These are my PET-MAD-S 1.6 results from UPET for 15 crystals that contain tantalum, listing the density, formation energy and mean nearest-neighbour distance of each.

```
crystal        structure  density (g/cm³)  formation energy (eV/atom)  mean nearest-neighbour distance (Å)
Ta5Nb               Pmmm           15.027                        0.16                               2.7596
TiTaMo4             Cmmm           10.472                       −0.18                               2.7229
Ta2Br               C2/m           13.050                        0.04                               2.6922
TaV2         cubic Laves           10.498                       −0.12                               2.6546
Ti2TaGe6            C222            8.319                       −0.33                               2.6391
Ta5Si3          P6_3/mcm           12.951                       −0.55                               2.5973
TiTa2Si4Ge2         C222            8.383                       −0.41                               2.5725
TaNbSi2             R-3m            8.191                       −0.17                               2.5534
Ta3NbC4            Pm-3m           12.741                       −0.72                               2.2334
Ta2W3CN4              Cm           15.560                       −0.66                               2.1908
Ti2TaC3            P-3m1            8.234                       −0.98                               2.1853
TiTa3C2             C2/m           12.477                       −0.76                               2.1701
Ta4CN               P312           15.313                       −0.87                               2.1605
Ti2Ta3V2C7          R-3m            9.557                       −0.79                               2.1605
Ta4WMoC2N4            Cm           13.190                       −0.72                               2.0743
```

As a rough trend, the entries with a higher formation energy also have a larger mean nearest-neighbour distance. One case that doesn't fit is Ta4WMoC2N4 compared with Ti2TaC3. The formation energy of Ta4WMoC2N4 is −0.72 eV/atom and that of Ti2TaC3 is −0.98 eV/atom, but the mean nearest-neighbour distance of Ta4WMoC2N4 (2.0743 Å) is smaller than the 2.1853 Å of Ti2TaC3.

I should add that a calculation like this does not show whether all of these crystals can be made, and some exist only on paper.